**Crystals that contain gallium: formation energy and minimum direct gap**

Calculated values of formation energy and minimum direct gap are given for 13 crystals that contain gallium. The calculations used PBEsol in Quantum ESPRESSO. Mean atomic masses are given for reference and follow from the formulae.

```
crystal,structure,formation energy (eV/atom),mean atomic mass (u),minimum direct gap (eV)
GaHO2,Pnma,-1.669,25.7,3.634
YGa2InN4,P2/m,-0.459,49.9,0.278
Sc2Al3Ga3N8,Pm,-1.176,30.8,2.822
Al3Ga4P3N4,Cm,-0.597,36.3,0.303
GaO,I4/mmm,-1.578,42.9,1.529
GaB3SbN3,R3m,-0.429,33.2,2.950
YGa2InN4,R3m,-0.422,49.9,1.335
YAl6GaN8,C2/m,-1.156,27.0,2.765
AlGa6Sb7,Imm2,-0.121,92.7,0.171
Sc3Al4GaN8,Cm,-1.441,26.5,3.199
ScGaP2O8,P-4,-2.527,25.4,5.049
Ga2In3N5,C2/m,0.060,55.4,0.922
Al2Ga5As6P,R3m,-0.363,63.1,0.779
```

As a tendency, a higher formation energy goes with a higher mean atomic mass. For YAl6GaN8 and GaO the order is different: YAl6GaN8 has the higher formation energy (-1.156 eV/atom versus -1.578 eV/atom), while its mean atomic mass (27.0 u) is lower than that of GaO (42.9 u). Of the entries, 3 contain oxygen. Their mean formation energy is -1.925 eV/atom, compared with -0.610 eV/atom for the others.